Calculated gap between filled and empty levels and defect formation energy of point defects in crystals that contain molybdenum

The table lists the calculated gap between filled and empty levels and defect formation energy of 8 point defects in crystals that contain molybdenum. All values were obtained with r2SCAN in VASP.

```
crystal	crystal structure	defect	gap between filled and empty levels (eV)	defect formation energy (eV)
K2MoO4	spinel	Mo vacancy, cell of 27 atoms	2.39	17.11
Na2MoO4	spinel	Mo vacancy, cell of 27 atoms	2.19	17.22
Ba3SrMo4O16	P1	Mo vacancy (site 3 of 4), cell of 23 atoms	1.34	12.58
WMoPb2O8	I-4	Pb vacancy (site 2 of 2), cell of 23 atoms	0.93	5.75
W2MoS6	–	S-on-Mo antisite, sheet, cell of 36 atoms	0.61	6.55
MoTeSe	–	Te-on-Se antisite (site 1 of 2), sheet, cell of 36 atoms	0.17	0.49
MoSi2	P6_222	Li interstitial, cell of 28 atoms	0.00	4.90
WMo2Si6	C222	Si vacancy (next to 2 Mo, 5 Si and 3 W), cell of 35 atoms	0.00	1.25
```

For the 4 crystals that contain oxygen, the mean gap between filled and empty levels is 1.71 eV. The remaining entries average 0.20 eV. As a tendency, the crystals with the higher defect formation energies also have the larger gaps between filled and empty levels. Compared with the Te-on-Se antisite in MoTeSe, the Li interstitial in MoSi2 has a higher defect formation energy (4.90 eV against 0.49 eV) but a gap between filled and empty levels that is smaller (0.00 eV against 0.17 eV). This pair runs against the tendency. Defect energies are given for neutral defects, with atoms exchanged with the pure elements.